Results for crystals of space group P4/mmm: density and Fermi velocity

The table lists the density and Fermi velocity of 12 crystals of space group P4/mmm, calculated with TPSS in VASP.

```json
[
  {"crystal": "CoNiSi2", "density (g/cm³)": 6.765, "mean Fermi velocity (×10⁵ m/s)": 4.00},
  {"crystal": "Co2Cu", "density (g/cm³)": 7.586, "mean Fermi velocity (×10⁵ m/s)": 2.39},
  {"crystal": "TiTaC2", "density (g/cm³)": 9.803, "mean Fermi velocity (×10⁵ m/s)": 6.94},
  {"crystal": "ZrTaC2", "density (g/cm³)": 10.239, "mean Fermi velocity (×10⁵ m/s)": 7.57},
  {"crystal": "TiTa", "density (g/cm³)": 10.826, "mean Fermi velocity (×10⁵ m/s)": 3.54},
  {"crystal": "ZrTa", "density (g/cm³)": 11.204, "mean Fermi velocity (×10⁵ m/s)": 4.24},
  {"crystal": "HfTaGe2", "density (g/cm³)": 11.317, "mean Fermi velocity (×10⁵ m/s)": 5.14},
  {"crystal": "HfTaB2", "density (g/cm³)": 12.303, "mean Fermi velocity (×10⁵ m/s)": 7.71},
  {"crystal": "HfTaC2", "density (g/cm³)": 13.540, "mean Fermi velocity (×10⁵ m/s)": 8.07},
  {"crystal": "TaCo2Ir", "density (g/cm³)": 15.800, "mean Fermi velocity (×10⁵ m/s)": 3.24},
  {"crystal": "TaRh2Ir", "density (g/cm³)": 16.393, "mean Fermi velocity (×10⁵ m/s)": 5.67},
  {"crystal": "PdPt", "density (g/cm³)": 16.612, "mean Fermi velocity (×10⁵ m/s)": 3.26}
]
```

Of all entries, the density of PdPt was highest (16.612 g/cm³), and that of CoNiSi2 was lowest (6.765 g/cm³). In these results, density and Fermi velocity did not appear to be related in any clear way.

A similar density did not mean a similar Fermi velocity: TaRh2Ir and PdPt had 16.393 g/cm³ and 16.612 g/cm³, yet 5.67 ×10⁵ m/s and 3.26 ×10⁵ m/s. For TiTaC2 9.803 g/cm³, ZrTaC2 10.239 g/cm³, HfTaC2 13.540 g/cm³, in which one element moved down its group, the density went up at every step.